# Volume per atom and density of crystals of space group Cm

For 15 crystals of space group Cm, the table gives the volume per atom and density as calculated with SevenNet-l3i5+D3(BJ). The calculations were run in SevenNet. The mean atomic mass needs no calculation of this kind, since it follows from the formula of each crystal.

```
crystal	volume per atom (Å³)	mean atomic mass (u)	density (g/cm³)
SiGeN2O	12.77	28.9	3.8
AlGa2In3Se4S2	25.98	74.2	4.7
Pt2Sn2SeS7	20.51	77.6	6.3
In6Te4SeS	29.12	109.2	6.2
Ga3B3AsN5	11.06	32.2	4.8
ScInTe3	29.42	108.5	6.1
GaIn7Se8	29.08	94.1	5.4
GaIn5Sb3As3	30.63	102.8	5.6
ScAlO3	11.01	24.0	3.6
Al6TeSe2S3	24.36	45.3	3.1
WMo2Se2S4	18.02	73.5	6.8
Mg2Zn6TeSeS6	21.64	52.5	4.0
HfTi3O8	12.67	37.5	4.9
GaIn5Sb5As	32.84	110.6	5.6
AlGa2In3N6	13.34	49.6	6.2
```

Of all the crystals here, GaIn5Sb5As has the largest volume per atom (32.84 Å³), while ScAlO3 has the smallest (11.01 Å³). As a rule, a higher mean atomic mass goes with a larger volume per atom in this table, with some exceptions. Compare WMo2Se2S4 and Al6TeSe2S3: the mean atomic mass is higher for WMo2Se2S4 (73.5 u, against 45.3 u), but the volume per atom is smaller (18.02 Å³, against 24.36 Å³). In6Te4SeS and GaIn5Sb3As3 go against the tendency as well: In6Te4SeS has the higher mean atomic mass (109.2 u against 102.8 u), yet its volume per atom of 29.12 Å³ is smaller than the 30.63 Å³ of GaIn5Sb3As3. For the 3 crystals that contain oxygen, the average volume per atom is 12.15 Å³. For all the others it is 23.83 Å³.